# Density and elastic constant C12 of crystals of space group P-3m1

We now look at 9 crystals of space group P-3m1. Their density and elastic constant C12, as given below, come from PBEsol calculations carried out in CP2K 2026.2.

| crystal | density (g/cm³) | C12 (GPa) |
|---|---|---|
| Al2GaInO6 | 5.34 | 168.05 |
| CdPb2S3 | 7.06 | 49.93 |
| CsLiI2 | 4.17 | 8.49 |
| La2O3 | 6.64 | 129.15 |
| AlIn2Sb3 | 6.41 | 42.64 |
| Y2O3 | 5.63 | 151.12 |
| Zn2PbN2 | 8.73 | 79.41 |
| Bi2SbTe3 | 7.83 | 44.81 |
| Cd3P2 | 6.26 | 69.83 |

Knowing the elastic constant C12 of a crystal here tells us little about its density.